### Crystals of space group Cmmm: maximum zone-centre phonon frequency without LO shift and formation energy

The table lists maximum zone-centre phonon frequency without LO shift and formation energy for 10 crystals of space group Cmmm, calculated with PBEsol in GPAW 26.7.0.

\begin{tabular}{lrr}
\hline
crystal & max. phonon at Γ, no LO shift (cm⁻¹) & formation energy (eV/atom) \\
\hline
VSi & 434 & -0.386 \\
NbWO4 & 682 & -2.270 \\
TaWSi2Ge2 & 373 & -0.303 \\
CaCoF4 & 479 & -2.714 \\
ZrHfO4 & 782 & -3.492 \\
TiGeO4 & 808 & -2.422 \\
NbSi & 409 & -0.405 \\
SiGeO4 & 879 & -2.223 \\
HfGeO4 & 808 & -2.564 \\
TiW & 242 & -0.021 \\
\hline
\end{tabular}

- There is a tendency for the maximum zone-centre phonon frequency without LO shift to be lower in crystals whose formation energy is higher.
- The tendency does not hold for SiGeO4 and CaCoF4. The formation energy of SiGeO4 is higher, at −2.223 eV/atom against −2.714 eV/atom, but its maximum zone-centre phonon frequency without LO shift is higher: 879 cm⁻¹ against 479 cm⁻¹.
- Averaged over the 5 crystals that contain oxygen, the formation energy is −2.594 eV/atom, against −0.766 eV/atom for the rest.
- Of all entries, TiW has the highest formation energy (−0.021 eV/atom) and ZrHfO4 the lowest formation energy (−3.492 eV/atom).